The Fermi velocities given here for 7 crystals with the half-Heusler structure that contain antimony came from r2SCAN calculations run in VASP 6.6.1. Relaxed structures were taken from prior PBEsol calculations. The mean atomic mass was worked out from the formula and was not part of the computed results.

```
crystal  mean Fermi velocity (×10⁵ m/s)  mean atomic mass (u)
MgNiSb                              7.0                  68.3
LiMgSb                              5.4                  51.0
NbCoSb                              2.5                  91.2
ZrCoSb                              2.0                  90.6
TiCoSb                              1.8                  76.2
HfCoSb                              1.5                 119.7
TmNiSb                              0.5                 116.5
```

Where the mean atomic mass was higher, the Fermi velocity was mostly lower. Not every pair followed it. NbCoSb had a higher mean atomic mass than TiCoSb (91.2 u against 76.2 u), but a Fermi velocity of 2.5 ×10⁵ m/s, which was higher than the 1.8 ×10⁵ m/s of TiCoSb. The 4 crystals that contain cobalt averaged 1.9 ×10⁵ m/s in Fermi velocity, while all other crystals averaged 4.3 ×10⁵ m/s.